For 14 point defects in crystals that contain arsenic, we compute the maximum shift of a host atom, maximum gap near the Fermi level and defect formation energy with PBEsol, using VASP, and collect the results in the table below.

```json
[
  {"crystal": "Al2GaAs2P", "crystal structure": "P3m1", "defect": "Al-on-Ga antisite, cell of 24 atoms", "max. shift of a host atom (Å)": 0.01, "max. gap near the Fermi level (eV)": 1.189, "defect formation energy (eV)": -0.2},
  {"crystal": "Al4AsP3", "crystal structure": "I-42m", "defect": "P-on-As antisite, −0.5% biaxial strain in the (001) plane, cell of 40 atoms", "max. shift of a host atom (Å)": 0.06, "max. gap near the Fermi level (eV)": 1.275, "defect formation energy (eV)": -0.3},
  {"crystal": "Al4As3P", "crystal structure": "R3m", "defect": "P-on-As antisite (site 1 of 3), cell of 32 atoms", "max. shift of a host atom (Å)": 0.07, "max. gap near the Fermi level (eV)": 1.244, "defect formation energy (eV)": -0.3},
  {"crystal": "Ga2In2AsP3", "crystal structure": "R3m", "defect": "P-on-As antisite, cell of 32 atoms", "max. shift of a host atom (Å)": 0.07, "max. gap near the Fermi level (eV)": 0.286, "defect formation energy (eV)": -0.2},
  {"crystal": "AlIn4AsP4", "crystal structure": "R3m", "defect": "Li interstitial, cell of 31 atoms", "max. shift of a host atom (Å)": 0.09, "max. gap near the Fermi level (eV)": 0.637, "defect formation energy (eV)": 0.0},
  {"crystal": "Al2SbAs", "crystal structure": "P-4m2", "defect": "Sb-on-As antisite, cell of 32 atoms", "max. shift of a host atom (Å)": 0.15, "max. gap near the Fermi level (eV)": 0.691, "defect formation energy (eV)": 0.6},
  {"crystal": "Al5AsP4", "crystal structure": "I-4", "defect": "Al interstitial, cell of 41 atoms", "max. shift of a host atom (Å)": 0.18, "max. gap near the Fermi level (eV)": 1.269, "defect formation energy (eV)": 3.5},
  {"crystal": "MgSiAs2", "crystal structure": "I-42d", "defect": "Mg vacancy, cell of 31 atoms", "max. shift of a host atom (Å)": 0.25, "max. gap near the Fermi level (eV)": 1.132, "defect formation energy (eV)": 3.1},
  {"crystal": "B2SbAs", "crystal structure": "R3m", "defect": "B vacancy (next to 3 As and 1 Sb), cell of 27 atoms", "max. shift of a host atom (Å)": 0.25, "max. gap near the Fermi level (eV)": 0.592, "defect formation energy (eV)": 1.5},
  {"crystal": "AlInAs2", "crystal structure": "P-4m2", "defect": "Al vacancy, cell of 31 atoms", "max. shift of a host atom (Å)": 0.30, "max. gap near the Fermi level (eV)": 0.534, "defect formation energy (eV)": 3.8},
  {"crystal": "Al3GaAs2P2", "crystal structure": "Pm", "defect": "As vacancy (next to 4 Al), cell of 31 atoms", "max. shift of a host atom (Å)": 0.47, "max. gap near the Fermi level (eV)": 0.387, "defect formation energy (eV)": 3.8},
  {"crystal": "Rb2Ca2SbAs", "crystal structure": "P4mm", "defect": "Rb interstitial, +1.5% biaxial strain in the (001) plane, cell of 25 atoms", "max. shift of a host atom (Å)": 0.66, "max. gap near the Fermi level (eV)": 1.360, "defect formation energy (eV)": 1.2},
  {"crystal": "In5AsP4", "crystal structure": "Cm", "defect": "P vacancy (site 2 of 4), cell of 29 atoms", "max. shift of a host atom (Å)": 0.70, "max. gap near the Fermi level (eV)": 0.595, "defect formation energy (eV)": 2.6},
  {"crystal": "Ag3AsS3", "crystal structure": "R3c", "defect": "As interstitial, cell of 29 atoms", "max. shift of a host atom (Å)": 1.52, "max. gap near the Fermi level (eV)": 0.691, "defect formation energy (eV)": 0.9}
]
```

The defect formation energy and the maximum shift of a host atom mostly rise together: a higher defect formation energy usually comes with a larger maximum shift of a host atom. Compared with the As interstitial in Ag3AsS3, the Al interstitial in Al5AsP4 goes against the trend. It has a higher defect formation energy, 3.5 eV instead of 0.9 eV, and still its maximum shift of a host atom of 0.18 Å is smaller than the 1.52 Å of the As interstitial in Ag3AsS3. The same happens with the Mg vacancy in MgSiAs2 and the Rb interstitial in Rb2Ca2SbAs. The Mg vacancy in MgSiAs2 has the higher defect formation energy, at 3.1 eV compared with 1.2 eV for the Rb interstitial in Rb2Ca2SbAs, but its maximum shift of a host atom is smaller, at 0.25 Å against 0.66 Å. The mean maximum shift of a host atom is 0.17 Å for the 8 crystals that contain aluminium, compared with 0.57 Å for the rest of the table. Of all the crystals here, the As interstitial in Ag3AsS3 shows the largest maximum shift of a host atom, at 1.52 Å, while the Al-on-Ga antisite in Al2GaAs2P shows the smallest maximum shift of a host atom, at 0.01 Å.